### Crystals of three elements: band gap and effective electron mass

We report the band gap and effective electron mass of 10 crystals of three elements. The values were obtained from PBE calculations in Quantum ESPRESSO. All structures were first relaxed with PBEsol, a method other than the one used here. Unlike the other columns, the mean atomic mass was not calculated but taken from the formula.

```
crystal,band gap (eV),mean atomic mass (u),electron mass (mₑ)
Li8SnO6 (R-3),4.11,18,0.62
Li8PbO6 (R-3),2.58,24,0.69
Si2GeO6 (C222),4.68,25,0.54
Sc2CdO4 (spinel),2.93,38,0.37
Sc3In2N5 (R-3m),1.21,43,0.63
Y2GaN3 (I4/mmm),0.70,48,0.25
CsYF4 (R-3m),7.08,50,0.48
CdSnO3 (R32),0.55,56,0.16
Mn4Te3Se (Pm-3m),0.30,85,0.25
Lu3InN4 (P4/mmm),0.59,87,0.22
```

The largest effective electron mass in the table belongs to Li8PbO6, at 0.69 mₑ, and the smallest effective electron mass to CdSnO3, at 0.16 mₑ. The effective electron mass mostly decreases as the mean atomic mass increases, so a higher mean atomic mass usually means a smaller effective electron mass. Sc3In2N5 and Si2GeO6 run against this tendency. Sc3In2N5 has the higher mean atomic mass of the two (43 u against 25 u), yet its effective electron mass is larger (0.63 mₑ against 0.54 mₑ).